Crystals that contain gallium: calculated volume per atom and density

Using PET-OMat-S in UPET 0.3.1, we computed the volume per atom and density of 6 crystals that contain gallium. The table summarizes what came out. Note for newcomers: the mean atomic mass column comes from the chemical formula, not from the calculations.

```
crystal   structure  mean atomic mass (u)  volume per atom (Å³)  density (g/cm³)
GaMo2C     P6_3/mmc                  68.4                 13.45              8.4
Ga5SbP6        P3m1                  54.7                 22.36              4.1
Ta3Ga          Cmmm                 153.1                 17.60             14.4
AlGa2As3     P6_3mc                  65.2                 23.71              4.6
Ga4Sb3As        R3m                  89.9                 28.46              5.2
AlGa2Sb3         Pm                  88.6                 30.09              4.9
```

The table shows a positive tendency between density and mean atomic mass. A higher density mostly comes with a higher mean atomic mass. A counterexample: GaMo2C (density 8.4 g/cm³, mean atomic mass 68.4 u) and Ga4Sb3As (density 5.2 g/cm³, mean atomic mass 89.9 u). The density of GaMo2C is higher, yet its mean atomic mass is lower.

Although the atoms of Ga4Sb3As are heavier than those of GaMo2C, Ga4Sb3As has the lower density. Its volume per atom is 28.46 Å³, compared with 13.45 Å³ for GaMo2C, and since density is mean atomic mass over volume per atom, this difference in volume decides the comparison. Averaged over the 3 crystals that contain antimony, the density is 4.7 g/cm³, compared with 9.1 g/cm³ for the remaining crystals.